Crystals that contain vanadium: net spin moment per atom, density of states near the Fermi level and degree of spin polarisation near the Fermi level

The table holds calculated net spin moment per atom, density of states near the Fermi level and degree of spin polarisation near the Fermi level. It covers 9 crystals that contain vanadium. The method is vdW-DF-cx, and the program is SIESTA. The crystal structures were relaxed with PBE before these calculations. Mean atomic masses were not calculated by the method. They are taken from the formula.

```
crystal     structure  net moment per atom (μB)  DOS within 0.2 eV of the Fermi level (states/eV per atom)  degree of spin polarisation (%)  mean atomic mass (u)
La2VMnO6       P4/mmm                     0.479                                                       0.43                             23.9                  48.0
La2VCrO6       P4/mmm                     0.457                                                       0.36                             41.5                  47.7
La2VFeO6       P4/mmm                     0.442                                                       0.42                              9.1                  48.1
V3Mn3Ga2N2      P-4m2                     0.375                                                       0.84                              2.6                  48.5
VO2          P4_2/mnm                     0.333                                                       0.51                             93.5                  27.6
V6GaSi           Pm-3                     0.157                                                       1.59                             11.0                  50.4
BaVS3        P6_3/mmc                     0.144                                                       0.68                             81.9                  56.9
La2VRuO6       P4/mmm                     0.106                                                       0.49                             58.8                  52.6
HfVAsP           Imm2                     0.098                                                       0.78                             14.0                  83.8
```

The net spin moment per atom ranges from 0.098 μB for HfVAsP to 0.479 μB for La2VMnO6. Crystals with a larger net spin moment per atom mostly have a lower mean atomic mass. La2VMnO6 and VO2 run against this tendency. The net spin moment per atom of La2VMnO6 is larger, at 0.479 μB against 0.333 μB. Yet its mean atomic mass is higher, at 48.0 u against 27.6 u. The 5 crystals that contain oxygen have a mean net spin moment per atom of 0.363 μB. The others have a mean of 0.194 μB.